Computed values for films that contain magnesium: ionisation energy, electron affinity and minimum direct gap

The table lists the ionisation energy, electron affinity and minimum direct gap of 7 films that contain magnesium. All values were calculated with HSE06 in the unnamed plane-wave code. A separate method, PBE, was used earlier to relax the structures.

```json
[
  {"crystal": "Mg2ZnO3(010)", "crystal structure": "Immm", "film": "4.3 Å", "ionisation energy (eV)": 5.97, "electron affinity (eV)": 2.2, "minimum direct gap (eV)": 3.752},
  {"crystal": "MgO(110)", "crystal structure": "rock salt", "film": "7.5 Å", "ionisation energy (eV)": 5.49, "electron affinity (eV)": 2.2, "minimum direct gap (eV)": 3.259},
  {"crystal": "MgSe(110)", "crystal structure": "rock salt", "film": "7.8 Å", "ionisation energy (eV)": 5.70, "electron affinity (eV)": 3.5, "minimum direct gap (eV)": 2.163},
  {"crystal": "Mg2SnO4(100)", "crystal structure": "Pbam", "film": "5.2 Å", "ionisation energy (eV)": 7.72, "electron affinity (eV)": 4.2, "minimum direct gap (eV)": 3.631},
  {"crystal": "MgCd3O4(010)", "crystal structure": "Cm", "film": "8.9 Å", "ionisation energy (eV)": 6.58, "electron affinity (eV)": 4.4, "minimum direct gap (eV)": 2.226},
  {"crystal": "MgZn3Cd2O6(100)", "crystal structure": "C2", "film": "15.2 Å", "ionisation energy (eV)": 6.60, "electron affinity (eV)": 4.4, "minimum direct gap (eV)": 2.219},
  {"crystal": "MgSnO3(11-20)", "crystal structure": "R-3", "film": "5.3 Å", "ionisation energy (eV)": 7.91, "electron affinity (eV)": 4.4, "minimum direct gap (eV)": 3.524}
]
```

On the whole, the ionisation energy is higher in crystals whose electron affinity is larger. The trend is not without exceptions. MgCd3O4(010) is an exception. Its electron affinity is larger than that of Mg2SnO4(100) (4.4 eV against 4.2 eV). Yet its ionisation energy, 6.58 eV, is lower than that of Mg2SnO4(100), 7.72 eV. Of all entries, the ionisation energy of MgSnO3(11-20) is highest (7.91 eV). That of MgO(110) is lowest (5.49 eV).